# Calculated maximum gap near the Fermi level and change in volume per atom of point defects in crystals that contain phosphorus

This section collects maximum gap near the Fermi level and change in volume per atom for 11 point defects in crystals that contain phosphorus. All values are my own PBE results from the unnamed code.

```
crystal   crystal structure                                             defect  max. gap near the Fermi level (eV)  change in volume (%)
ScPO4                   I-4                         Zn-doped, cell of 24 atoms                               5.026                 -7.69
In6AsP5                C222                         Zn-doped, cell of 24 atoms                               0.364                 -2.16
Ba3P4                  Fdd2                         La-doped, cell of 28 atoms                               0.429                 -2.14
Ga2InP3                  Cm  25% Mg, −3.6% biaxial strain in the (11-20) plane                               0.855                 -0.43
MgGeP2               Pna2_1                         Al-doped, cell of 32 atoms                               1.368                  0.04
LaPO4              I4_1/amd                          N-doped, cell of 36 atoms                               3.251                  0.61
InTlP2S7                 C2                         As-doped, cell of 33 atoms                               1.749                  1.19
Ga2AsP                   C2                         Se-doped, cell of 36 atoms                               0.610                  2.12
AlGa2P3                Imm2                         Te-doped, cell of 30 atoms                               1.594                  2.39
SnP2O7                  P-1                          F-doped, cell of 40 atoms                               2.539                  2.81
AuPS4                   I-4                         Cd-doped, cell of 24 atoms                               1.254                  2.99
```

The change in volume per atom and the maximum gap near the Fermi level do not follow each other in any clear way here.